Calculated formation energy, volume per atom and band gap for crystals that contain chlorine

The table below lists the formation energy, volume per atom and band gap of 10 crystals that contain chlorine, all calculated with revPBE in SIESTA 5.4.2.

```
crystal    structure  formation energy (eV/atom)  volume per atom (Å³)  band gap (eV)
V4HCl            P-1                      0.0977                  12.4          0.000
Ni4HCl          P2/m                      0.2344                  12.8          0.000
Ti4HCl          P2/m                     -0.2420                  14.8          0.000
CoNiPCl         P3m1                     -0.0487                  16.5          0.000
LaCuNCl          R3m                     -1.0919                  24.5          2.122
CuAg3Cl4       P-43m                     -0.5072                  26.5          0.733
InAgPCl         P3m1                     -0.3912                  28.6          0.906
Na2YAuCl6      Fm-3m                     -1.6390                  30.5          2.197
LaCuAsCl         R3m                     -0.8650                  35.6          1.939
LaCuSbCl         R3m                     -0.6498                  39.8          1.591
```

Next, compare formation energy and band gap. In this table, a higher formation energy usually goes along with a smaller band gap. Looking closely, InAgPCl and CuAg3Cl4 do not fit the pattern. The formation energy is -0.3912 eV/atom for InAgPCl and -0.5072 eV/atom for CuAg3Cl4, while the band gap is 0.906 eV for InAgPCl and 0.733 eV for CuAg3Cl4, so the band gap of InAgPCl is larger. Splitting the table into two groups helps. Those that contain hydrogen, 3 crystals in all, average 0.000 eV in band gap, compared with 1.355 eV for the rest.

revPBE usually gives volumes slightly larger than measured ones, and so densities slightly too low.